The 7 point defects in crystals that contain silver in this table are compared by defect formation energy and maximum shift of a host atom. The calculations used r2SCAN+D3(BJ) and were run in the unnamed plane-wave code.

| crystal | crystal structure | defect | defect formation energy (eV) | max. shift of a host atom (Å) |
|---|---|---|---|---|
| BaAgBi | P6_3/mmc | Ba vacancy, cell of 23 atoms | 4.38 | 0.1 |
| Mg4Ag3Au | Im-3m | Mg-on-Au antisite, cell of 64 atoms | 1.18 | 0.1 |
| In4CuAg | I422 | Cu vacancy, cell of 23 atoms | 0.29 | 0.1 |
| Nb3Ag | P2/m | Ag vacancy, cell of 31 atoms | 2.54 | 0.2 |
| Cu3AgO2 | R-3m | Ag vacancy, cell of 23 atoms | 0.71 | 0.3 |
| AgCNO | Cmcm | N-on-C antisite, cell of 32 atoms | 1.30 | 0.8 |
| CsKAg4IBrCl4 | Pm | H interstitial, cell of 25 atoms | 1.42 | 2.1 |

Knowing the defect formation energy of a crystal in this table does not allow a useful estimate of its maximum shift of a host atom. Defect energies are for neutral defects, with atoms exchanged with the pure elements.